We use VASP to calculate, with PBE, the distance to the site's neighbours and change in volume per atom of 17 point defects in crystals that contain silicon. The table collects the results.

```
crystal     crystal structure                                             defect  mean distance to neighbours (Å)  change in volume (%)
Si3Ge4Sn                   Cm                                              25% C                             2.13                 -14.8
ZrSiO4                 I4_1/a                         Nb-doped, cell of 24 atoms                             2.19                  -1.2
SiGe5Sn2                 P3m1                                             20% Ga                             2.57                  -0.2
PdPt2IrSi4                 Pm                                           6.25% Al                             2.63                   0.3
Si3Ge3N8                 R-3m                         Ga-doped, cell of 28 atoms                             2.04                   0.5
LaSi2                I4_1/amd                         Al-doped, cell of 30 atoms                             2.44                   0.5
Si3Ge3Sn2                P3m1                                           16.7% Al                             2.64                   0.9
SiSn                     Imm2  6.67% Bi, −1.2% biaxial strain in the (001) plane                             2.83                   0.9
SrSi2                  P4_332                         Al-doped, cell of 24 atoms                             2.47                   0.9
SiGe4Sn                  P3m1                         As-doped, cell of 36 atoms                             2.57                   0.9
SiC                        Cm                          B-doped, cell of 30 atoms                             1.91                   1.1
Ta3WSi2                    C2                                             25% As                             2.65                   1.1
CoNiSi4                P4/mmm                         Cu-doped, cell of 24 atoms                             2.40                   1.2
ZnSiN2                 Pna2_1                         Al-doped, cell of 32 atoms                             1.87                   1.3
Si                    diamond                                           6.25% Al                             2.42                   1.7
Si4GeSnN8                  Pm                          S-doped, cell of 28 atoms                             2.21                   1.8
MoSi                    P2_13                                             25% Ga                             2.83                   2.4
```

In this table, the distance to the site's neighbours and the change in volume per atom show no clear relation. Of all entries, MoSi with 25% Ga shows the largest change in volume per atom (2.4 %), while Si3Ge4Sn with 25% C shows the smallest change in volume per atom (-14.8 %).